# Band gap, effective electron mass and lattice parameter a of crystals with the zinc-blende structure from calculation

Calculations with PW91 in GPAW 26.7.0 supply the band gap, effective electron mass and lattice parameter a of 6 crystals with the zinc-blende structure, and the table collects the results.

```
crystal,band gap (eV),electron mass (mₑ),a (Å)
ZnTe,1.09,0.079,6.160
InP,0.44,0.035,5.943
ZnSe,1.14,0.090,5.723
GaP,1.45,0.094,5.538
ZnS,1.99,0.168,5.436
BN,4.52,0.389,3.622
```

If the table is sorted by effective electron mass, it is at the same time sorted by band gap, and this holds for every crystal. Along ZnS 0.168 mₑ, ZnSe 0.090 mₑ, ZnTe 0.079 mₑ, where only one element changes down its group, the effective electron mass decreases from each crystal to the next.

Calculations with PW91 usually underestimate band gaps, so the values here are likely smaller than measured ones.